Ionisation energy and minimum direct gap computed for films with (10-10) faces

SIESTA was used to calculate the ionisation energy and minimum direct gap of 8 films with (10-10) faces with RPBE, and the results were entered in the table. The geometries used here came from an earlier relaxation with PBEsol.

\begin{tabular}{lrrrr}
\hline
crystal & crystal structure & film & ionisation energy (eV) & minimum direct gap (eV) \\
\hline
Sr4Se3S(10-10) & R-3m & 6.3 Å & 3.8 & 1.5 \\
Ga3As2P(10-10) & P6\_3mc & 6.8 Å & 4.8 & 1.3 \\
Ge(10-10) & R-3 & 9.3 Å, H-capped & 4.3 & 0.9 \\
SiC(10-10) & P6\_3mc & 5.3 Å, H-capped & 5.1 & 3.3 \\
BN(10-10) & wurtzite & 11.0 Å & 6.3 & 4.7 \\
AlGa3In2As6(10-10) & P31m & 6.1 Å & 4.9 & 1.3 \\
K2GeF6(10-10) & P-3m1 & 9.7 Å & 7.0 & 6.3 \\
MgS(10-10) & P6\_3mc & 6.9 Å & 6.1 & 3.4 \\
\hline
\end{tabular}

The largest minimum direct gap was calculated for K2GeF6(10-10), at 6.3 eV, and the smallest minimum direct gap for Ge(10-10), at 0.9 eV. The table showed a tendency for crystals of larger minimum direct gap to have a higher ionisation energy. Compared with Ga3As2P(10-10), Sr4Se3S(10-10) had a larger minimum direct gap, 1.5 eV against 1.3 eV, but a lower ionisation energy, 3.8 eV against 4.8 eV, contrary to the tendency.